## Calculated electron affinity, minimum direct gap and ionisation energy of films with (11-20) faces that contain sulfur

We calculated the electron affinity, minimum direct gap and ionisation energy of 15 films with (11-20) faces that contain sulfur with PBE, running CP2K, and the values are set out in the table below. All structures used here had first been relaxed with PBEsol.

| crystal | crystal structure | film | electron affinity (eV) | minimum direct gap (eV) | ionisation energy (eV) |
|---|---|---|---|---|---|
| Pb5SeS4(11-20) | R-3m | 8.4 Å | 3.321 | 1.277 | 4.5 |
| Pb5TeSe2S2(11-20) | R-3m | 8.6 Å | 3.526 | 1.152 | 4.7 |
| AgBiS2(11-20) | R-3m | 8.0 Å | 3.842 | 0.861 | 4.7 |
| Pb3TeSeS(11-20) | P3m1 | 8.7 Å | 3.599 | 1.140 | 4.7 |
| CdPbSeS(11-20) | R3m | 10.4 Å | 3.622 | 1.758 | 5.2 |
| ZnCd2Te2S(11-20) | P3m1 | 6.5 Å | 3.602 | 1.716 | 5.3 |
| YNbSN2(11-20) | P-6m2 | 5.5 Å | 4.309 | 1.115 | 5.4 |
| Zn2TeS(11-20) | P3m1 | 8.1 Å | 3.424 | 2.014 | 5.4 |
| Cd4HgSe4S(11-20) | R3m | 6.4 Å | 4.043 | 1.442 | 5.5 |
| AlAgS2(11-20) | P3m1 | 5.2 Å | 4.662 | 1.136 | 5.5 |
| ScAgS2(11-20) | R3m | 7.4 Å | 3.989 | 1.699 | 5.7 |
| Zn3SeS2(11-20) | P3m1 | 7.7 Å | 3.576 | 2.321 | 5.9 |
| ZnCdHgS3(11-20) | P3m1 | 4.0 Å | 3.941 | 1.989 | 5.9 |
| Zn3CdHgS5(11-20) | R3m | 5.9 Å | 4.008 | 2.042 | 6.0 |
| LiAlS2(11-20) | P3m1 | 11.3 Å | 3.753 | 2.448 | 6.2 |

Where the minimum direct gap was larger, the ionisation energy was mostly higher too. An exception was found in CdPbSeS(11-20) and AlAgS2(11-20). Although the minimum direct gap was larger for CdPbSeS(11-20) (1.758 eV) than for AlAgS2(11-20) (1.136 eV), the ionisation energy of CdPbSeS(11-20) was lower: 5.2 eV against 5.5 eV. The tendency was likewise broken by Pb5SeS4(11-20) when set beside YNbSN2(11-20). Its minimum direct gap was larger, 1.277 eV as opposed to 1.115 eV for YNbSN2(11-20), while its ionisation energy was lower, 4.5 eV as opposed to 5.4 eV. For the 5 crystals that contain zinc, the mean minimum direct gap was 2.016 eV. For the rest of the table it was 1.403 eV. Of all the crystals listed, LiAlS2(11-20) had the largest minimum direct gap and AgBiS2(11-20) the smallest.